Below are lattice thermal conductivity at 300 K and maximum zone-centre phonon frequency without LO shift for 6 crystals of three elements. Every value comes from PBEsol calculations done in the unnamed plane-wave code.

| crystal | lattice thermal conductivity at 300 K (W/(m K)) | max. phonon at Γ, no LO shift (cm⁻¹) |
|---|---|---|
| Zn2PN3 (Cmc2_1) | 29.1 | 972.0 |
| CdZnS2 (Pmn2_1) | 9.9 | 322.3 |
| MgZnSe2 (Pmc2_1) | 9.8 | 290.0 |
| Ga4SbAs3 (Amm2) | 20.5 | 256.6 |
| ZnCdTe2 (Pmn2_1) | 4.6 | 177.6 |
| In2CdTe4 (I-4) | 2.0 | 173.5 |

Crystals with a higher lattice thermal conductivity at 300 K tend to have a higher maximum zone-centre phonon frequency without LO shift as well, though not in every case. An exception is Ga4SbAs3 against CdZnS2. Its lattice thermal conductivity at 300 K is higher (20.5 W/(m K) against 9.9 W/(m K)), yet its maximum zone-centre phonon frequency without LO shift is lower (256.6 cm⁻¹ against 322.3 cm⁻¹). Range of maximum zone-centre phonon frequency without LO shift: from 173.5 cm⁻¹ for In2CdTe4 up to 972.0 cm⁻¹ for Zn2PN3.